**Computed values for crystals of three elements: Poisson's ratio and transverse speed of sound**

Below, the Poisson's ratio and transverse speed of sound of 8 crystals of three elements are shown. These values were obtained from PET-OMat-S calculations in UPET 0.3.1.

```
crystal           Poisson's ratio  transverse speed of sound (km/s)
Sc3TiN4 (Pm-3m)              0.18                              6.04
Ti4CN3 (C2/m)                0.23                              5.75
Si5Ge6Sn (Cm)                0.21                              3.35
Si6PbC (P1)                  0.27                              3.32
CaMg2As2 (P-3m1)             0.21                              3.25
NbPt2Mo5 (P-4m2)             0.36                              2.45
Fe2CoAg (Pmmm)               0.33                              2.23
Ta2Nb3Mo (P-3m1)             0.44                              1.45
```

At the top of the range in transverse speed of sound stands Sc3TiN4, with 6.04 km/s. At the bottom stands Ta2Nb3Mo, with 1.45 km/s. In most cases, a higher Poisson's ratio goes with a lower transverse speed of sound. Exceptions may occur. Against this tendency, the transverse speed of sound of Ti4CN3 (5.75 km/s) is higher than that of CaMg2As2 (3.25 km/s), although Ti4CN3 has a higher Poisson's ratio (0.23 against 0.21).